Calculations with PET-OMAD-S in UPET give the change in volume per atom and substitution energy of 12 point defects in crystals that contain nitrogen, collected in the table below.

| crystal | crystal structure | defect | change in volume (%) | substitution energy (eV) |
|---|---|---|---|---|
| Ca4In2N | I4_1/amd | Se-doped, cell of 28 atoms | 5.85 | -0.144 |
| Al4PN3 | P3m1 | Se-doped, cell of 32 atoms | 1.12 | 0.130 |
| Ta2NbN3 | R32 | V-doped, cell of 24 atoms | -1.51 | 0.243 |
| Ta3CN2 | P-6m2 | V-doped, cell of 24 atoms | -1.52 | 0.379 |
| Ti2NbCN2 | P3m1 | B-doped, cell of 24 atoms | 0.83 | 0.676 |
| AlGa2As2N | Imm2 | Sn-doped, cell of 30 atoms | 1.74 | 0.899 |
| TiNbCN | P4/mmm | W-doped, cell of 32 atoms | -0.51 | 1.658 |
| Zr2AlN | P6_3/mmc | B-doped, cell of 32 atoms | 1.54 | 2.878 |
| HfTa2NbN4 | P-6m2 | W-doped, cell of 32 atoms | -0.82 | 3.228 |
| ZrHfN2 | P4/mmm | Mo-doped, cell of 32 atoms | -0.72 | 3.437 |
| TaN | WC type | Sb-doped, cell of 36 atoms | 1.59 | 5.281 |
| HfN | rock salt | Re-doped, cell of 32 atoms | -1.01 | 5.346 |

Re-doped HfN tops the list for substitution energy with 5.346 eV, while Se-doped Ca4In2N comes last with -0.144 eV. Knowing the change in volume per atom of a crystal here says little about its substitution energy. On average, the substitution energy comes to 4.004 eV for the 3 crystals that contain hafnium, and to 1.333 eV for the rest.